## The defect formation energy, density of states near the Fermi level and maximum shift of a host atom of point defects in crystals that contain nitrogen

Each row of the table is one of 16 point defects in crystals that contain nitrogen. The columns give the defect formation energy, density of states near the Fermi level and maximum shift of a host atom from PBE calculations. The unnamed code was used for all of them.

| crystal | crystal structure | defect | defect formation energy (eV) | DOS within 0.4 eV of the Fermi level (states/eV per atom) | max. shift of a host atom (Å) |
|---|---|---|---|---|---|
| WMoN2 | Pmm2 | Mo-on-W antisite, cell of 32 atoms | -0.5 | 0.543 | 0.05 |
| Ti3WCN | Imm2 | C interstitial, cell of 31 atoms | -1.5 | 0.509 | 0.09 |
| Nb2CN | Pmm2 | Nb vacancy (next to 2 C and 4 N), cell of 31 atoms | 3.9 | 0.503 | 0.17 |
| RuWN2 | P3m1 | C interstitial, cell of 33 atoms | 5.0 | 0.477 | 0.52 |
| Nb2CrWN2 | P4mm | Nb vacancy (site 2 of 2), cell of 23 atoms | 3.1 | 0.456 | 0.08 |
| TaNbCN | Pmm2 | O interstitial, cell of 33 atoms | 0.0 | 0.449 | 0.21 |
| W3Mo5N8 | Cm | N vacancy (site 6 of 6), cell of 31 atoms | 1.6 | 0.420 | 0.14 |
| ZrHf5TiN7 | R3m | N vacancy (site 5 of 7), cell of 41 atoms | 2.9 | 0.345 | 0.04 |
| VW2N3 | Amm2 | W vacancy (site 1 of 2), cell of 29 atoms | -2.3 | 0.338 | 0.09 |
| TaWN2 | Imm2 | N vacancy (next to 2 Ta and 4 W), cell of 31 atoms | 1.0 | 0.306 | 0.05 |
| HfN | I4/mmm | Hf vacancy, +0.75% biaxial strain in the (001) plane, cell of 31 atoms | -1.5 | 0.297 | 0.07 |
| Hf2TiCN2 | I4/mmm | C-on-N antisite, cell of 30 atoms | 1.4 | 0.263 | 0.05 |
| Hf3TiC2N2 | P4mm | C-on-N antisite (next to 5 Hf and 1 Ti), cell of 32 atoms | 1.4 | 0.236 | 0.05 |
| Ta2NbCN2 | Pm | C vacancy, cell of 35 atoms | 1.0 | 0.204 | 0.07 |
| Al2Ga2AsPN2 | P2 | Ga-on-P antisite, cell of 32 atoms | 1.6 | 0.149 | 0.46 |
| In5As4N | R3m | As vacancy (site 4 of 4), cell of 29 atoms | 1.9 | 0.144 | 0.42 |

The range of the density of states near the Fermi level runs from 0.144 states/eV per atom for the As vacancy in In5As4N to 0.543 states/eV per atom for the Mo-on-W antisite in WMoN2. For these crystals, the density of states near the Fermi level and the maximum shift of a host atom appear unrelated. Each defect is neutral. The reference for its energy is exchange of atoms with the pure elements.